Mean nearest-neighbour distance, shear modulus and Debye temperature for crystals that contain carbon

This table collects 15 crystals that contain carbon together with their mean nearest-neighbour distance, shear modulus and Debye temperature. The values come from calculations with PET-OMAD-S, run in UPET. You do not need a calculation for the mean atomic mass: it comes straight from the formula.

```
crystal     structure  mean nearest-neighbour distance (Å)  shear modulus (GPa)  elastic Debye temperature (K)  mean atomic mass (u)
NbSnC2            R3m                                2.101                   48                            368                 58.91
W2C             P-31m                                2.097                  134                            405                126.56
Ge3C           Pmn2_1                                2.018                   59                            415                 57.48
Ta4BC          P4/mcc                                2.400                  143                            422                124.44
Ca2MgC3N6        C2/m                                1.514                   23                            439                 18.71
Ta2NbC3         P-3m1                                2.214                  147                            517                 81.81
TaNbC2           R-3m                                2.217                  144                            533                 74.47
Ta4NbWC2N4       Imm2                                2.076                  173                            534                 90.05
Si8GeC           Imm2                                2.245                   57                            564                 30.93
TiTa2C3          Immm                                2.186                  165                            568                 74.30
ZrTaC2          P-3m1                                2.260                  169                            583                 74.05
Si2SnC3        Cmc2_1                                1.935                  135                            755                 35.15
Si7GeC8           R3m                                1.891                  169                           1026                 22.83
SiC         NiAs type                                2.028                  175                           1076                 20.05
TiB12C2          R-3m                                1.674                  161                           1237                 13.44
```

The highest shear modulus belongs to SiC (175 GPa), and the lowest to Ca2MgC3N6 (23 GPa). There is a tendency here: a higher shear modulus usually goes along with a higher Debye temperature. Here is one case that does not fit: the shear modulus is 143 GPa for Ta4BC and 57 GPa for Si8GeC, while the Debye temperature is 422 K for Ta4BC and 564 K for Si8GeC, so Ta4BC has the lower Debye temperature of the two. Likewise, Ta4NbWC2N4 has a higher shear modulus than Si2SnC3 (173 GPa and 135 GPa), and still its Debye temperature (534 K) is lower than that of Si2SnC3 (755 K). We can split the table into two groups: 6 crystals that contain tantalum, with a mean shear modulus of 157 GPa, and the rest, with a mean of 107 GPa. W2C and Si2SnC3 are close in shear modulus, 134 GPa against 135 GPa, yet they differ clearly in Debye temperature, 405 K against 755 K.